The table below lists the calculated effective electron mass and minimum direct gap of 7 single layers, obtained with LDA (VWN) in FLEUR MaX-R8.1. The structures used here come from a prior relaxation with PBE.

```
crystal      electron mass (mₑ)  minimum direct gap (eV)
Bi2Te2Se                   0.09                      1.1
Sb2Te2Se                   0.09                      0.8
GePb3TeSe2S                0.13                      1.0
InGe2SbS5                  0.22                      0.9
CuI                        0.33                      2.0
CuBr                       0.40                      1.5
CuCl                       0.50                      1.4
```

Among these crystals, CuI has the largest minimum direct gap at 2.0 eV, while Sb2Te2Se has the smallest at 0.8 eV. The effective electron mass and the minimum direct gap tend to rise together, with a larger effective electron mass generally accompanied by a larger minimum direct gap. Still, there are departures from the trend, such as InGe2SbS5 and Bi2Te2Se. Here InGe2SbS5 has the larger effective electron mass, at 0.22 mₑ against 0.09 mₑ, while its minimum direct gap is smaller, at 0.9 eV against 1.1 eV. The tendency fails for CuCl and CuI too. Here CuCl is the one with the larger effective electron mass, 0.50 mₑ as opposed to 0.33 mₑ, while its minimum direct gap is smaller than that of CuI (1.4 eV and 2.0 eV). On average, the minimum direct gap comes to 1.6 eV for the 3 crystals that contain copper and to 1.0 eV for the others.